Using UPET 0.3.1 with PET-OMat-S, we computed the maximum zone-centre phonon frequency without LO shift, Poisson's ratio and elastic constant C13 of 13 crystals of space group R3c, and the table reports the results.

```
crystal,"max. phonon at Γ, no LO shift (cm⁻¹)",Poisson's ratio,C13 (GPa)
CrCoO3,625.6,0.251,129.99
Zr3CN,554.1,0.269,108.39
MgSiO3,813.0,0.239,105.48
MnSnO3,627.9,0.299,101.53
ScAlO3,681.3,0.269,91.58
TiInO3,612.8,0.313,87.72
MgTiO3,766.2,0.290,83.46
MnGeO3,681.1,0.269,80.86
LiNbO3,851.3,0.279,64.76
AlGaS3,369.4,0.315,50.83
AlInS3,348.5,0.310,46.20
GaInS3,337.4,0.379,35.72
Ag3BiS3,303.1,0.349,19.99
```

The values of the maximum zone-centre phonon frequency without LO shift span a range between Ag3BiS3, at 303.1 cm⁻¹, and LiNbO3, at 851.3 cm⁻¹. A higher Poisson's ratio is mostly accompanied by a lower maximum zone-centre phonon frequency without LO shift in this set, though not in every case. MgTiO3 runs against this trend. Its Poisson's ratio is higher than that of CrCoO3 (0.290 against 0.251), yet its maximum zone-centre phonon frequency without LO shift is higher (766.2 cm⁻¹ against 625.6 cm⁻¹). With almost equal Poisson's ratios (0.313 for TiInO3, 0.310 for AlInS3), the two crystals still differ distinctly in maximum zone-centre phonon frequency without LO shift: 612.8 cm⁻¹ against 348.5 cm⁻¹. Taking only the 4 crystals that contain sulfur, the mean maximum zone-centre phonon frequency without LO shift comes to 339.6 cm⁻¹. Over all other entries it is 690.4 cm⁻¹.